Listed below are the mean nearest-neighbour distance, band gap and density of 8 crystals of space group P-4m2, each of them calculated at the LDA level with CP2K.

```
crystal     mean nearest-neighbour distance (Å)  band gap (eV)  density (g/cm³)
AlGaIn2Sb4                               2.6845           0.15              5.5
In2SbAs                                  2.6816           0.00              5.8
Hg4TeS3                                  2.5692           0.00              7.9
AlGaIn2As4                               2.4923           0.24              5.2
GaInAsP                                  2.4515           0.32              5.1
AlGaIn2P4                                2.4016           1.23              4.2
Zn2SO                                    2.0717           0.46              5.0
AlGaIn2N4                                1.9828           0.81              6.2
```

- Of all the crystals listed, AlGaIn2Sb4 shows the largest mean nearest-neighbour distance (2.6845 Å), while the smallest mean nearest-neighbour distance belongs to AlGaIn2N4 (1.9828 Å).
- Looking across the table, the mean nearest-neighbour distance is mostly smaller where the band gap is larger, even if this does not hold for every pair of crystals.
- An exception can be seen in AlGaIn2Sb4 compared with Hg4TeS3, since AlGaIn2Sb4 has a larger band gap (0.15 eV as opposed to 0.00 eV) but a larger mean nearest-neighbour distance (2.6845 Å as opposed to 2.5692 Å).

As is usual for LDA, the calculated band gaps are likely to be somewhat smaller than measured values.